## Crystals of three elements and their calculated median optical transition energy and reflectance at 589 nm

Calculations with VASP at the G0W0+BSE level yielded the median optical transition energy and reflectance at 589 nm reported below for 10 crystals of three elements. All calculations were carried out on structures that had been relaxed beforehand using HSE06. The mean atomic mass is not a calculated result but follows directly from the chemical formula.

```
crystal          structure  median optical transition energy (eV)  mean atomic mass (u)  reflectance at 589 nm (%)
TiGeO4                 I-4                                    8.3                    31                          6
KCdF3     cubic perovskite                                   13.3                    42                          4
GeSnO4                 I-4                                    9.8                    43                          6
GeCO4                  I-4                                   12.6                    25                          7
NaCdF3    cubic perovskite                                   11.3                    38                          3
Mg3ZnSe4             P-43m                                    5.7                    57                         18
SiGeO4                 I-4                                   12.2                    27                          5
Si5SnN8                 Pm                                    9.4                    27                         13
YAlO3     cubic perovskite                                    8.8                    33                         13
Mg3ZnS4              P-43m                                    6.6                    33                         15
```

The median optical transition energy tends to decrease as the reflectance at 589 nm increases, so that crystals whose reflectance at 589 nm is higher mostly show a lower median optical transition energy. For GeCO4 and NaCdF3 the tendency does not hold. With 7 %, the reflectance at 589 nm of GeCO4 is higher than the 3 % of NaCdF3, yet its median optical transition energy, 12.6 eV, is higher than 11.3 eV. An additional exception appears for Si5SnN8 and TiGeO4, where the higher reflectance at 589 nm belongs to Si5SnN8 (13 %, as opposed to 6 %) even though the median optical transition energy of Si5SnN8 is higher (9.4 eV compared with 8.3 eV). Among the crystals in the table, Mg3ZnSe4 has the highest reflectance at 589 nm (18 %), whereas NaCdF3 has the lowest (3 %). A mean reflectance at 589 nm of 6 % is found for the 4 crystals that contain germanium, against 11 % for the remaining crystals.